Calculations with PBE in Quantum ESPRESSO gave the mean nearest-neighbour distance and c-axis Drude plasma energy of 11 crystals with the hcp structure, which are listed in the table.

| crystal | mean nearest-neighbour distance (Å) | c-axis Drude plasma energy (eV) |
|---|---|---|
| Pb | 3.54 | 8.6 |
| Y | 3.54 | 5.0 |
| Sn | 3.36 | 10.1 |
| Sc | 3.21 | 4.9 |
| Zr | 3.19 | 4.2 |
| Mg | 3.16 | 8.1 |
| Hf | 3.14 | 4.3 |
| Cd | 3.03 | 8.0 |
| Ti | 2.88 | 3.8 |
| Ru | 2.66 | 9.3 |
| Co | 2.48 | 6.9 |

The c-axis Drude plasma energy and the mean nearest-neighbour distance showed no evident connection across these crystals.